The table lists lattice parameter c, volume per atom and density of states near the Fermi level for 8 crystals of space group P-62m that contain silicon, calculated at the rev-vdW-DF2 level with CP2K 2026.2. Values of mean atomic mass come from the chemical formula rather than from the calculations.

| crystal | c (Å) | volume per atom (Å³) | mean atomic mass (u) | DOS within 0.2 eV of the Fermi level (states/eV per atom) |
|---|---|---|---|---|
| LuAgSi | 4.1175 | 18.9 | 103.6 | 0.147 |
| TiTaSi | 3.5406 | 15.7 | 85.6 | 0.894 |
| HfTiSi | 3.6614 | 17.1 | 84.8 | 0.559 |
| Pd2Si | 3.4882 | 14.4 | 80.3 | 0.233 |
| YAgSi | 4.1779 | 20.0 | 75.0 | 0.156 |
| ScAgSi | 4.0005 | 17.8 | 60.3 | 0.202 |
| TiNbSi | 3.5483 | 15.9 | 56.3 | 0.867 |
| ZrTiSi | 3.6975 | 17.5 | 55.7 | 0.709 |

The volume per atom of YAgSi, 20.0 Å³, is the largest volume per atom listed, while that of Pd2Si, 14.4 Å³, is the smallest volume per atom. Volumes per atom and lattice parameters c put the crystals in one and the same order. For the 3 crystals that contain silver, the mean volume per atom comes to 18.9 Å³, while the other crystals give 16.1 Å³.